# Table of densities of states near the Fermi level for crystals that contain gallium

For 9 crystals that contain gallium, the table gives densities of states near the Fermi level as calculated with optB88-vdW in SIESTA. Relaxation of the structures was done separately, with r2SCAN. Mean atomic masses are taken from the formulas, not from the calculations.

```
crystal,DOS within 0.2 eV of the Fermi level (states/eV per atom),mean atomic mass (u)
GaAgRe2 (P4/mmm),0.883,137.5
GaAuRe2 (P4/mmm),0.785,159.8
GaCuRe2 (P4/mmm),0.702,126.4
BaGa2SnO6 (P4/mmm),0.395,49.1
ZrGa5Co (P4/mmm),0.383,71.3
LaGa5Co (P4/mmm),0.366,78.1
LaGa5Ir (P4/mmm),0.318,97.1
GaAg6Sb (Pmm2),0.286,104.8
Al2Ga2PN3 (Cm),0.029,33.3
```

- Crystals with a higher density of states near the Fermi level mostly have a higher mean atomic mass as well.
- Exceptions exist. For BaGa2SnO6, the density of states near the Fermi level is 0.395 states/eV per atom and the mean atomic mass 49.1 u, for GaAg6Sb they are 0.286 states/eV per atom and 104.8 u, so the density of states near the Fermi level of BaGa2SnO6 is higher while its mean atomic mass is lower.
- In the series GaCuRe2 0.702 states/eV per atom, GaAgRe2 0.883 states/eV per atom, GaAuRe2 0.785 states/eV per atom, one element moves down its group, but the density of states near the Fermi level does not change in one direction throughout.